Calculations with PBEsol in VASP provide the band gap, mean nearest-neighbour distance, surface energy and electron affinity of 11 films that contain gallium, which are given in the table below.

| crystal | crystal structure | film | band gap (eV) | mean nearest-neighbour distance (Å) | surface energy (J/m²) | electron affinity (eV) |
|---|---|---|---|---|---|---|
| SrLaGaO4(100) | I4mm | 7.7 Å | 2.823 | 2.109 | 1.06 | 1.805 |
| Ga3As2N(100) | Imm2 | 3.7 Å | 1.885 | 2.041 | 0.50 | 3.611 |
| Ga3AsP2(11-20) | P3m1 | 3.9 Å | 1.672 | 2.309 | 0.64 | 3.776 |
| Ga5InN6(10-10) | P31m | 9.7 Å | 1.486 | 1.913 | 1.77 | 4.544 |
| Ga2InAs2P(100) | Imm2 | 4.0 Å | 1.413 | 2.385 | 0.54 | 3.835 |
| Ga2In2SbAs3(11-20) | R3m | 4.2 Å | 1.355 | 2.505 | 0.45 | 3.742 |
| Ga2InN3(100) | Cmc2_1 | 14.9 Å | 1.167 | 1.949 | 1.75 | 4.945 |
| Al2Ga2InP5(100) | I-4m2 | 7.8 Å | 1.046 | 2.357 | 0.86 | 4.299 |
| Al2GaSb3(010) | Imm2 | 19.6 Å | 0.584 | 2.656 | 0.66 | 4.129 |
| Ga2InCuO4(11-20) | P-6m2 | 4.5 Å | 0.371 | 1.892 | 1.20 | 4.219 |
| AlGaAsN(11-20) | R3m | 5.4 Å | 0.293 | 2.007 | 0.58 | 4.742 |

As the electron affinity increases, the band gap mostly decreases. An exception is Ga5InN6(10-10). Its electron affinity of 4.544 eV exceeds the 4.129 eV of Al2GaSb3(010), but its band gap, 1.486 eV, is larger than that of Al2GaSb3(010), 0.584 eV. Another case that does not follow the tendency concerns Ga2InN3(100) and Ga2InCuO4(11-20). Ga2InN3(100) has the larger electron affinity of the two (4.945 eV compared with 4.219 eV), whereas its band gap is larger, at 1.167 eV compared with 0.371 eV for Ga2InCuO4(11-20). The 3 crystals that contain aluminium have a mean band gap of 0.641 eV, while the others have one of 1.522 eV.